The table lists 11 crystals that contain oxygen. For each one it gives the effective electron mass, band gap, formation energy and volume per atom. All values were calculated with PBEsol in VASP 6.6.1.

```
crystal       structure  electron mass (mₑ)  band gap (eV)  formation energy (eV/atom)  volume per atom (Å³)
AlIn2Cu3O6        P-3m1               0.553          0.515                       -1.42                 12.41
YCuSO               R3m               0.312          1.010                       -1.95                 15.77
Zn3AlGaO6           R3m               0.222          1.281                       -1.89                 10.87
Ti2SnPbO6          Amm2               0.883          1.486                       -2.39                 12.40
As2O5              Fdd2               0.453          2.151                       -1.00                 15.47
K3Ta2NbB2O12       Amm2               0.582          2.420                       -2.69                 13.13
Al5In3O12            P1               0.299          2.862                       -2.51                  9.55
Ca2ZrTiO6          P4mm               0.756          2.949                       -3.26                 13.03
Sr2ScTaO6         Fm-3m               0.531          3.123                       -3.29                 13.18
BaZrSnPbO6         Pmmm               0.443          3.206                       -2.44                 14.14
BaSrHf2O6         Fm-3m               0.455          3.590                       -3.48                 14.05
```

- BaSrHf2O6 has the largest band gap in the table, at 3.590 eV. AlIn2Cu3O6 has the smallest, at 0.515 eV.
- In most cases, the crystal with the higher formation energy has the smaller band gap.
- Not every crystal fits. As2O5 has a higher formation energy than YCuSO, -1.00 eV/atom against -1.95 eV/atom. Yet its band gap is larger, 2.151 eV against 1.010 eV.
- BaZrSnPbO6 and K3Ta2NbB2O12 also go against the trend. BaZrSnPbO6 has the higher formation energy, -2.44 eV/atom against -2.69 eV/atom. Yet its band gap is larger, at 3.206 eV against 2.420 eV.
- The 3 crystals that contain aluminium have a mean band gap of 1.553 eV. The others average 2.492 eV.